For 6 crystals that contain rubidium, the maximum atomic spin moments were calculated at the HSE06 level using the unnamed code. The results are collected in the following table. Before the calculations, each structure was relaxed using PBEsol. The mean atomic mass column is derived from the formula of each crystal, not calculated.

```
crystal             max. spin moment of an atom (μB)  mean atomic mass (u)
CsRbCuBr4 (I-4m2)                               0.53                 85.93
RbNaCuBr4 (I-4m2)                               0.56                 70.23
RbZr2FeO6 (Amm2)                                3.80                 41.98
Rb4MoPbCl12 (R-3m)                              1.39                 59.47
RbKCuBr4 (I-4m2)                                0.55                 72.53
Rb3CeF6 (Fm-3m)                                 0.92                 51.05
```

Reading down the maximum atomic spin moment column, the largest value is that of RbZr2FeO6, 3.80 μB, and the smallest value is that of CsRbCuBr4, 0.53 μB. In general, the larger the maximum atomic spin moment, the lower the mean atomic mass, although the trend is not strict. Compare Rb4MoPbCl12 and Rb3CeF6: the maximum atomic spin moment is 1.39 μB for Rb4MoPbCl12 and 0.92 μB for Rb3CeF6, so Rb4MoPbCl12 has the larger maximum atomic spin moment. Its mean atomic mass, however, is higher: 59.47 u against 51.05 u.